# Mean nearest-neighbour distance and density of crystals of space group Pmma

Here we have calculated the mean nearest-neighbour distance and density for 11 crystals of space group Pmma, using PET-OMAD-S as the method and UPET as the program, and collected the results in a table. The mean atomic mass in the table is not a result of the calculations. It follows directly from the chemical formula.

| crystal | mean nearest-neighbour distance (Å) | mean atomic mass (u) | density (g/cm³) |
|---|---|---|---|
| TiSiO4 | 1.679 | 23.32 | 1.9 |
| ZrSiO4 | 1.726 | 30.55 | 2.2 |
| SnSiO4 | 1.709 | 35.13 | 2.6 |
| LiZn | 2.613 | 36.16 | 4.2 |
| HfSiO4 | 1.719 | 45.10 | 3.3 |
| WMoO6 | 1.817 | 46.97 | 5.6 |
| YTaO4 | 1.941 | 55.64 | 4.2 |
| NbWCN | 2.158 | 75.69 | 12.1 |
| ZrTaV4 | 2.627 | 79.32 | 8.6 |
| ZrTiTa2W2 | 2.748 | 144.78 | 13.7 |
| AuHgTeI | 2.770 | 163.01 | 8.4 |

If we sort the table by density, ZrTiTa2W2 comes out on top with 13.7 g/cm³, and TiSiO4 sits at the bottom with 1.9 g/cm³. The mean atomic mass and the density generally go up together here: where the mean atomic mass is higher, the density is usually higher too. Not every pair follows the trend, however. AuHgTeI has a higher mean atomic mass than NbWCN, with 163.01 u compared with 75.69 u, but its density of 8.4 g/cm³ is lower than the 12.1 g/cm³ of NbWCN. The heavier atoms of AuHgTeI would, on their own, make it denser than NbWCN. They are, however, spread over more space, 32.225 Å³ per atom compared with 10.361 Å³, and since density is mean atomic mass over volume per atom, this is why AuHgTeI ends up the less dense crystal.